### The effective hole mass, band gap and effective electron mass of crystals of three elements

The following table holds results for 8 crystals of three elements, namely their effective hole mass, band gap and effective electron mass. These were computed with vdW-DF3-opt1 in Quantum ESPRESSO. Before these calculations, the structures had been relaxed with a different method, HSE06.

| crystal | hole mass (mₑ) | band gap (eV) | electron mass (mₑ) |
|---|---|---|---|
| MgTiO3 (R3c) | 1.904 | 3.59 | 1.85 |
| SiC3N4 (Pm) | 0.710 | 1.52 | 0.76 |
| Si3CN4 (Pm) | 0.595 | 0.97 | 0.53 |
| SiCN2 (Pmn2_1) | 0.570 | 1.59 | 0.63 |
| Mg3CdSe4 (P-43m) | 0.426 | 1.91 | 0.16 |
| MgCdSe2 (P-4m2) | 0.334 | 1.38 | 0.13 |
| MgCd3Se4 (P-43m) | 0.241 | 0.92 | 0.09 |
| MgCd4Te5 (R3m) | 0.179 | 0.74 | 0.07 |

As a general tendency, the effective electron mass and the band gap rise together: crystals whose effective electron mass is larger usually have a larger band gap. Mg3CdSe4 and SiC3N4 are one counterexample. The effective electron mass of SiC3N4 (0.76 mₑ) is larger than that of Mg3CdSe4 (0.16 mₑ), but the band gap of SiC3N4 (1.52 eV) is smaller than that of Mg3CdSe4 (1.91 eV).